**Gallium-doped crystals: change in volume per atom and distance to the site's neighbours**

The table lists the change in volume per atom and distance to the site's neighbours of 12 gallium-doped crystals, calculated with r2SCAN in the unnamed plane-wave code.

```
crystal     crystal structure                      defect  change in volume (%)  mean distance to neighbours (Å)
NiCu2SnSe4                I-4  Ga-doped, cell of 32 atoms                −1.591                             2.44
La3SnO3                  C2/m  Ga-doped, cell of 28 atoms                −0.975                             3.86
Cu2HgSiTe4              I-42m  Ga-doped, cell of 40 atoms                −0.215                             2.74
Al2Ru                    Fddd  Ga-doped, cell of 48 atoms                 0.022                             2.65
SiS2                    I-42d  Ga-doped, cell of 24 atoms                 0.125                             2.28
Ru                        hcp  Ga-doped, cell of 36 atoms                 0.213                             2.71
PdPt3Si4                   Pm  Ga-doped, cell of 32 atoms                 0.262                             2.66
MgSe                 wurtzite  Ga-doped, cell of 48 atoms                 0.338                             2.62
SrSi2                  P4_332  Ga-doped, cell of 24 atoms                 0.376                             2.45
MnF2                 P4_2/mnm  Ga-doped, cell of 24 atoms                 0.582                             2.14
SiO2                     Ibam  Ga-doped, cell of 54 atoms                 1.224                             1.80
C                    P6_3/mmc  Ga-doped, cell of 72 atoms                 2.639                             1.80
```

There is a general tendency for the distance to the site's neighbours to decrease as the change in volume per atom increases. The tendency does not hold for Ga-doped Ru and Ga-doped NiCu2SnSe4. Although Ga-doped Ru has the larger change in volume per atom of the two (0.213 %, −1.591 %), its distance to the site's neighbours of 2.71 Å is larger than the 2.44 Å of Ga-doped NiCu2SnSe4. The tendency also fails for Ga-doped MgSe and Ga-doped SiS2. Although Ga-doped MgSe has the larger change in volume per atom of the two (0.338 %, against 0.125 % for Ga-doped SiS2), its distance to the site's neighbours is larger: 2.62 Å as opposed to 2.28 Å. The largest change in volume per atom belongs to Ga-doped C (2.639 %) and the smallest to Ga-doped NiCu2SnSe4 (−1.591 %).